In the table below are the lattice parameter a and density of 14 crystals with the Heusler structure. These values were not taken from elsewhere but calculated by us with OFR2 in VASP.

```
crystal  a (Å)  density (g/cm³)
V2CrFe    5.71            7.500
V2FeMo    5.88            8.277
MnInCo2   5.90            9.313
V2FeW     5.90           11.019
MnCo2Sn   5.91            9.389
Ta2RuW    6.36           16.729
MnPt2Sn   6.38           14.450
TiPd2Sn   6.39            9.664
TiTa2W    6.46           14.647
ScPd2Sn   6.51            9.080
LuPd2Sn   6.63           11.557
CsNa2P    7.50            3.310
CsNa2As   7.62            3.813
CsNa2Sb   7.95            3.970
```

The lattice parameter a ranges from 5.71 Å for V2CrFe up to 7.95 Å for CsNa2Sb. As far as this table shows, the density and the lattice parameter a vary independently of each other.